## Elastic constant C11, maximum zone-centre phonon frequency without LO shift and mean nearest-neighbour distance of crystals of space group P3m1

This file covers 16 crystals of space group P3m1. Their elastic constant C11, maximum zone-centre phonon frequency without LO shift and mean nearest-neighbour distance are results of calculations with PET-MAD-S 1.6 in UPET 0.3.1, not measured values. Not every crystal listed here has necessarily been made, and calculations of this kind cannot establish whether it can be. Some are known only on paper.

```
crystal      C11 (GPa)  max. phonon at Γ, no LO shift (cm⁻¹)  mean nearest-neighbour distance (Å)
CdSnPbTe3           61                                   126                                3.135
Pb2SbCl             35                                   140                                3.059
GeSn2Pb             70                                   243                                2.739
Cd2HgSeS2           76                                   286                                2.579
Cd6TeSeS4           75                                   292                                2.573
SrHfS3              72                                   354                                2.647
Ga2InAsP2          122                                   356                                2.427
Al3CuIrMo3         269                                   366                                2.577
Mg6TeSeS4           78                                   403                                2.486
Nb4CS3             268                                   609                                2.432
Ti3Nb3Al2C4        360                                   666                                2.265
AlIn2As2N          123                                   691                                2.270
TaW3CN3            491                                   698                                2.174
ScGa5N6            314                                   738                                1.960
Al3Ga3As2N4        192                                   768                                1.991
ZrSi3Ge2C2         185                                   839                                2.118
```

Within the table, the elastic constant C11 is highest for TaW3CN3, at 491 GPa, and lowest for Pb2SbCl, at 35 GPa. Across the table, the elastic constant C11 mostly falls as the mean nearest-neighbour distance rises, though not in every case. One case that departs from this is Al3CuIrMo3, whose mean nearest-neighbour distance of 2.577 Å exceeds the 2.427 Å of Ga2InAsP2, while its elastic constant C11 of 269 GPa is higher than the 122 GPa of Ga2InAsP2. Separating the 4 crystals that contain carbon from the others gives mean values of the elastic constant C11 of 326 GPa and 124 GPa, respectively.